Results for films with (110) faces: ionisation energy, electron affinity and mean nearest-neighbour distance

For 9 films with (110) faces, ionisation energy, electron affinity and mean nearest-neighbour distance were calculated with r2SCAN using the unnamed plane-wave code. The results are given below.

| crystal | crystal structure | film | ionisation energy (eV) | electron affinity (eV) | mean nearest-neighbour distance (Å) |
|---|---|---|---|---|---|
| SrGeF6(110) | Fm-3m | 11.9 Å | 8.53 | 2.724 | 1.87 |
| SiO2(110) | rutile | 6.0 Å | 8.49 | 3.413 | 1.69 |
| AgCl(110) | rock salt | 3.9 Å | 6.39 | 4.086 | 2.58 |
| GaN(110) | zinc blende | 14.6 Å | 5.92 | 3.971 | 1.92 |
| GaP(110) | zinc blende | 9.7 Å | 5.56 | 4.309 | 2.34 |
| HgZnTe2(110) | I-42d | 11.1 Å | 5.25 | 3.943 | 2.66 |
| TlBi(110) | zinc blende | 4.8 Å | 4.38 | 3.898 | 2.96 |
| MoO2(110) | fluorite | 8.7 Å | 4.21 | 3.408 | 2.06 |
| KNaSe(110) | half-Heusler | 7.7 Å | 4.05 | 1.823 | 3.04 |

Ionisation energy ranges from 4.05 eV for KNaSe(110) to 8.53 eV for SrGeF6(110). A higher ionisation energy is mostly accompanied by a smaller mean nearest-neighbour distance. Compare AgCl(110) (ionisation energy 6.39 eV, mean nearest-neighbour distance 2.58 Å) with MoO2(110) (ionisation energy 4.21 eV, mean nearest-neighbour distance 2.06 Å). Here the crystal with the higher ionisation energy has the larger mean nearest-neighbour distance.